**Crystals of space group Fm-3m compared by density, band gap and mean nearest-neighbour distance**

We calculate the density, band gap and mean nearest-neighbour distance of 9 crystals of space group Fm-3m. We use HSE06 and run the calculations in VASP. The table below shows the results. We list the mean atomic mass for comparison. It comes from the formula, not from the calculations.

| crystal | density (g/cm³) | band gap (eV) | mean nearest-neighbour distance (Å) | mean atomic mass (u) |
|---|---|---|---|---|
| Cs2AgBiBr6 | 4.75 | 2.23 | 3.089 | 106 |
| Cs2AgBiCl6 | 4.09 | 2.94 | 2.937 | 80 |
| Ba6GeO8 | 5.67 | 2.16 | 2.356 | 68 |
| K2PtCl6 | 3.30 | 3.35 | 2.582 | 54 |
| Ba2ZrGeO6 | 6.77 | 5.70 | 2.133 | 53 |
| Sr2LuFeO6 | 6.56 | 1.81 | 2.070 | 50 |
| Sr6GeO8 | 4.80 | 3.16 | 2.267 | 48 |
| Na3Sb | 3.02 | 1.03 | 3.241 | 48 |
| Ca6GeO8 | 3.51 | 4.34 | 2.172 | 29 |

- The mean nearest-neighbour distance ranges from 2.070 Å for Sr2LuFeO6 to 3.241 Å for Na3Sb.
- The mean nearest-neighbour distance and the density tend to move in opposite directions. A larger mean nearest-neighbour distance usually goes with a lower density.
- An exception is Cs2AgBiBr6 against K2PtCl6. Its mean nearest-neighbour distance is larger (3.089 Å against 2.582 Å), yet its density is higher (4.75 g/cm³ against 3.30 g/cm³).
- Follow one element down its group: Ca6GeO8 2.172 Å, Sr6GeO8 2.267 Å, Ba6GeO8 2.356 Å. The mean nearest-neighbour distance rises at each step.

Not every crystal here is known to be makeable. These calculations do not settle that, and some crystals exist only on paper.